### Point defects in crystals that contain aluminium, calculated defect formation energy, density of states near the Fermi level, maximum shift of a host atom and outward shift of the neighbours

For 14 point defects in crystals that contain aluminium, the defect formation energy, density of states near the Fermi level, maximum shift of a host atom and outward shift of the neighbours were calculated with r2SCAN, using VASP 6.6.1. The values are given in the table below.

```
crystal	crystal structure	defect	defect formation energy (eV)	DOS within 0.4 eV of the Fermi level (states/eV per atom)	max. shift of a host atom (Å)	mean outward shift of neighbours (Å)
AlIr3	Cu3Au type	Ir-on-Al antisite, cell of 32 atoms	-0.69	0.796	0.01	-0.01
TaNb2Al12Mo	Pmmm	Mo-on-Nb antisite, cell of 32 atoms	0.79	0.312	0.02	-0.01
TiAl3	I4/mmm	Al vacancy (site 2 of 2), cell of 35 atoms	2.78	0.481	0.04	-0.02
TiAl6W	C2/m	Ti-on-Al antisite (next to 8 Al, 1 Ti and 3 W), cell of 24 atoms	0.89	0.385	0.04	-0.01
Al10WMo	P312	W-on-Al antisite (site 2 of 5), cell of 36 atoms	0.96	0.280	0.04	0.01
TaNbAl12Mo2	Pmmm	Al vacancy (site 1 of 6), cell of 31 atoms	0.22	0.178	0.06	-0.03
TiTa2NbAl12	Pmmm	Ta-on-Al antisite (site 2 of 6), cell of 32 atoms	1.02	0.271	0.06	0.02
NbAl6W	Cmmm	Al vacancy (site 3 of 3), cell of 31 atoms	0.57	0.134	0.07	-0.03
Ta3Al5	Pmmm	Al vacancy (site 1 of 4), cell of 31 atoms	2.08	0.452	0.08	-0.02
Al2Rh	P4/mmm	Rh vacancy, cell of 23 atoms	0.83	0.357	0.08	-0.03
MgAl2	I4/mmm	Al vacancy, cell of 26 atoms	0.77	0.396	0.09	-0.02
V2AlC	P6_3/mmc	C-on-Al antisite, cell of 32 atoms	4.48	0.579	0.12	-0.06
MgAl2Cu	Cmcm	Al vacancy, cell of 31 atoms	1.74	0.288	0.17	-0.03
AlInSbN	P3m1	N vacancy (next to 1 Al), cell of 31 atoms	1.30	0.199	0.55	-0.55
```

The largest maximum shift of a host atom in the table is found for the N vacancy in AlInSbN (0.55 Å), the smallest for the Ir-on-Al antisite in AlIr3 (0.01 Å). For most entries, a larger outward shift of the neighbours is accompanied by a smaller maximum shift of a host atom. An exception is found in the Al vacancy in MgAl2 and the Al vacancy in TaNbAl12Mo2: the Al vacancy in MgAl2 has the larger outward shift of the neighbours of the two (-0.02 Å against -0.03 Å), yet its maximum shift of a host atom is larger than that of the Al vacancy in TaNbAl12Mo2 (0.09 Å against 0.06 Å). The energies listed apply to neutral defects, where atoms are exchanged with the pure elements.